**Crystals that contain aluminium compared by band gap and effective hole mass**

Below are band gap and effective hole mass of 17 crystals that contain aluminium. None of the values is measured. They were computed in CP2K 2026.2 with rev-vdW-DF2. These calculations start from structures relaxed with PBEsol. Mean atomic mass is derived from the formula. It is not an output of the calculations.

```
crystal             mean atomic mass (u)  band gap (eV)  hole mass (mₑ)
Al2Ga2SbAs2P (Cm)                     62           0.50           0.158
Al2GaAs3 (Imm2)                       58           1.37           0.183
Al3GaSbAs2P (Cm)                      57           0.84           0.192
Al5GaAs4P2 (Cm)                       47           1.53           0.252
AlInP2 (P3m1)                         51           1.45           0.292
GaAlP2 (P3m1)                         40           1.47           0.312
AlBP2 (P3m1)                          25           0.41           0.415
AlGa9In2N12 (Cm)                      44           1.49           0.438
Al2Ga9InN12 (Cm)                      40           1.95           0.442
Y2ScAlGa4N8 (C2/m)                    40           1.34           0.591
YSc2AlN4 (P1)                         33           0.38           0.598
Sc2AlGa2N5 (R3m)                      33           0.73           0.667
LuAlGa2S6 (R3)                        53           1.26           0.896
Nb3Al3N8 (Pm)                         34           1.65           1.267
ScAlP2 (P3m1)                         33           1.62           2.315
V3Al3N8 (Pm)                          25           0.77           2.623
AlGaO3 (Cm)                           29           3.10           3.419
```

The effective hole mass spans from 0.158 mₑ for Al2Ga2SbAs2P to 3.419 mₑ for AlGaO3. Sorting by mean atomic mass roughly reverses the order by effective hole mass. The crystals with a higher mean atomic mass mostly show a smaller effective hole mass.

Not every pair fits. For LuAlGa2S6, the mean atomic mass is 53 u, higher than the 25 u of AlBP2. Its effective hole mass of 0.896 mₑ is larger than the 0.415 mₑ of AlBP2. A mean effective hole mass of 0.196 mₑ holds for the 4 crystals that contain arsenic. The remaining ones average 1.098 mₑ.